Computed formation energy and elastic constant C11 of crystals that contain gold

The table below lists the formation energy and elastic constant C11 of 14 crystals that contain gold, all calculated with PET-OMat-S in UPET.

\begin{tabular}{lrr}
\hline
crystal & formation energy (eV/atom) & C11 (GPa) \\
\hline
Fe2Co2Au3 (I4mm) & 0.116 & 188.5 \\
Ga3Au (Pm-3n) & -0.039 & 57.6 \\
In3Au (Pm-3n) & -0.043 & 75.7 \\
CrAuTe2 (P-3m1) & -0.052 & 86.7 \\
AuRhPb4 (I422) & -0.055 & 81.5 \\
GaAu3 (Cu3Au type) & -0.067 & 109.0 \\
GaAuS2 (P-3m1) & -0.071 & 72.4 \\
GaAuSe2 (P-3m1) & -0.094 & 64.5 \\
VAuTe2 (P-3m1) & -0.119 & 104.2 \\
Zr2FeAu3 (R-3m) & -0.159 & 176.3 \\
LiGaCuAu (F-43m) & -0.303 & 82.1 \\
LiAu2 (CdI2 type) & -0.350 & 140.2 \\
LiMgAuPd (F-43m) & -0.536 & 79.1 \\
Al2AuPd (Heusler) & -0.578 & 145.6 \\
\hline
\end{tabular}

The highest formation energy in the table was found for Fe2Co2Au3 (0.116 eV/atom), the lowest formation energy for Al2AuPd (-0.578 eV/atom). No clear connection between the elastic constant C11 and the formation energy was found in this set.